For 6 crystals that contain sodium, the table gives the birefringence, effective electron mass and band gap. The values come from calculations with EV93, carried out in VASP. Before these calculations, the structures were relaxed with PBEsol.

| crystal | structure | birefringence, extraordinary less ordinary index | electron mass (mₑ) | band gap (eV) |
|---|---|---|---|---|
| NaAl2AgSe4 | I-4 | −0.0637 | 0.2 | 2.3 |
| NaMg2AlSe4 | I-42m | 0.0068 | 0.2 | 3.3 |
| NaAlSe2 | I-42d | −0.0260 | 0.3 | 3.3 |
| Na2InH4ClO4 | P4/nmm | −0.0186 | 0.5 | 4.0 |
| Na2GaH4ClO4 | P4/nmm | −0.0163 | 0.5 | 4.9 |
| Na2ScH4ClO4 | P4/nmm | −0.0332 | 0.5 | 5.3 |

The band gap does not follow the birefringence in any evident way. Of all crystals in the table, NaMg2AlSe4 has the highest birefringence, at 0.0068. The lowest birefringence belongs to NaAl2AgSe4, at -0.0637.